Here are 15 point defects in crystals that contain oxygen, each with its outward shift of the neighbours, maximum shift of a host atom, defect formation energy and gap between filled and empty levels as calculated by PBEsol. The calculations were run in the unnamed code.

```
crystal       crystal structure                                                     defect  mean outward shift of neighbours (Å)  max. shift of a host atom (Å)  defect formation energy (eV)  gap between filled and empty levels (eV)
PaYO4                  I4_1/amd                               Pa vacancy, cell of 23 atoms                                  0.13                           0.16                         20.79                                      0.00
Ba2TiSnO6                  Amm2                               Sn vacancy, cell of 39 atoms                                  0.12                           0.22                         10.63                                      0.00
MoO3                     P2_1/c                  O vacancy (site 2 of 6), cell of 31 atoms                                  0.48                           0.48                          0.82                                      0.00
Li4Cd2SiGeO8                 Pm                 Li vacancy (site 1 of 2), cell of 31 atoms                                  0.15                           0.23                          5.38                                      0.00
SnO2                       Pbca                               Sn vacancy, cell of 47 atoms                                  0.11                           0.52                         12.18                                      0.00
HfTiO4                       Pc                               Ti vacancy, cell of 23 atoms                                  0.22                           0.57                         15.45                                      0.00
Mg2Al3GaO8                 R-3m                               Al vacancy, cell of 27 atoms                                  0.19                           0.26                         12.10                                      0.00
MgCoGeO4                   Imma                        Mg-on-Co antisite, cell of 28 atoms                                  0.01                           0.02                         -4.52                                      0.55
AlIn2Cu3O6                 C2/m  O vacancy (next to 2 Al, 1 Cu and 1 In), cell of 35 atoms                                 -0.07                           0.68                          4.07                                      1.18
MgZnO2                       Cm                  O vacancy (site 5 of 8), cell of 31 atoms                                 -0.07                           0.22                          4.83                                      1.45
NbVO5                        Cm                         Nb-on-V antisite, cell of 28 atoms                                  0.10                           0.17                         -1.23                                      1.68
ZrTi3O8                    Cmmm          Zr-on-Ti antisite (site 1 of 2), cell of 24 atoms                                  0.10                           0.13                         -0.80                                      2.18
Mg3Zn2O5                   R-3m                        Mg-on-Zn antisite, cell of 40 atoms                                 -0.02                           0.02                         -2.86                                      2.55
ScInSi2O7                    C2                  O vacancy (site 3 of 4), cell of 32 atoms                                 -0.34                           0.34                          5.31                                      3.05
Si3GeO8                      P1          Ge-on-Si antisite (site 2 of 3), cell of 24 atoms                                  0.09                           0.50                          3.65                                      4.58
```

The outward shift of the neighbours ranges from -0.34 Å for the O vacancy in ScInSi2O7 up to 0.48 Å for the O vacancy in MoO3. There is a general tendency in the table for a larger gap between filled and empty levels to go along with a smaller outward shift of the neighbours. Compare the Ge-on-Si antisite in Si3GeO8 and the O vacancy in AlIn2Cu3O6: the gap between filled and empty levels is larger for the Ge-on-Si antisite in Si3GeO8 (4.58 eV, against 1.18 eV), while the outward shift of the neighbours is larger (0.09 Å, against -0.07 Å). Likewise, when the Nb-on-V antisite in NbVO5 is compared with the Mg-on-Co antisite in MgCoGeO4, the gap between filled and empty levels is larger for the Nb-on-V antisite in NbVO5 (1.68 eV, against 0.55 eV for the Mg-on-Co antisite in MgCoGeO4), but the outward shift of the neighbours of the Nb-on-V antisite in NbVO5 is larger than that of the Mg-on-Co antisite in MgCoGeO4, with 0.10 Å against 0.01 Å.

These defects carry no charge, and their energies are calculated for atoms exchanged with the pure elements.